Here we look at 8 crystals that contain tellurium. Their formation energy, volume per atom and density, as listed below, are results of calculations with PBE+D3(BJ), performed in VASP. The column of mean atomic masses requires no calculation of this kind, since it is determined by the formula alone.

```
crystal     structure  mean atomic mass (u)  formation energy (eV/atom)  volume per atom (Å³)  density (g/cm³)
NbWTe2S2          R3m                 99.34                      -0.617                20.876            7.902
Mo4Te3           R-3m                109.51                       0.334                18.991            9.576
Sn2TeSeS2          Cm                 84.69                      -0.355                25.499            5.515
ZrNb4TeSe9       P3m1                 86.75                      -0.869                21.675            6.646
TeSe5              C2                 87.08                       0.003                25.629            5.642
Pt2TeSeS2          Pm                110.14                      -0.302                19.348            9.453
ZrHfTeSe3      P2_1/m                105.70                      -1.205                25.496            6.885
GaIn2Te4         P3m1                115.68                      -0.194                33.303            5.768
```

Among these crystals, the volume per atom is largest for GaIn2Te4 and smallest for Mo4Te3, with values of 33.303 Å³ and 18.991 Å³ respectively. There is a general tendency for the density to be lower where the volume per atom is larger. The tendency does not hold for every pair. Compare GaIn2Te4 and Sn2TeSeS2: GaIn2Te4 has the larger volume per atom (33.303 Å³ against 25.499 Å³), while its density is higher (5.768 g/cm³ against 5.515 g/cm³). The comparison of GaIn2Te4 and Sn2TeSeS2 shows that a larger volume per atom does not always mean a lower density. The mean atomic mass of GaIn2Te4 is 115.68 u, while that of Sn2TeSeS2 is 84.69 u. Dividing mass by volume per atom, we find that the heavier atoms of GaIn2Te4 give it the higher density.